**Band gaps for a set of crystals that contain germanium**

For 8 crystals that contain germanium, the band gaps were calculated with PBEsol, using GPAW 26.7.0, and the results are collected in the following table. These calculations start from structures that had already been relaxed with PBE. The mean atomic mass given in the table is not a result of the calculations but follows directly from the formula.

| crystal | mean atomic mass (u) | band gap (eV) |
|---|---|---|
| Si2GeO6 (C222) | 24.98 | 4.4 |
| TiGe3O8 (C2/m) | 32.81 | 1.6 |
| HfSi2GeO8 (I-4m2) | 36.27 | 1.2 |
| HfSiGeSnO8 (Pmmm) | 43.83 | 1.2 |
| SiGeSn2O8 (I-4) | 38.84 | 1.2 |
| GeSnSb4Se8 (Cm) | 93.58 | 0.2 |
| Ni3RuSi2Ge2 (Pm) | 59.82 | 0.0 |
| Al3Ge2 (P4/mbm) | 45.24 | 0.0 |

The table shows a broad inverse tendency: where the band gap is larger, the mean atomic mass is usually lower. GeSnSb4Se8 departs from this tendency. Its band gap is larger than that of Al3Ge2 (0.2 eV against 0.0 eV), yet its mean atomic mass is higher (93.58 u against 45.24 u).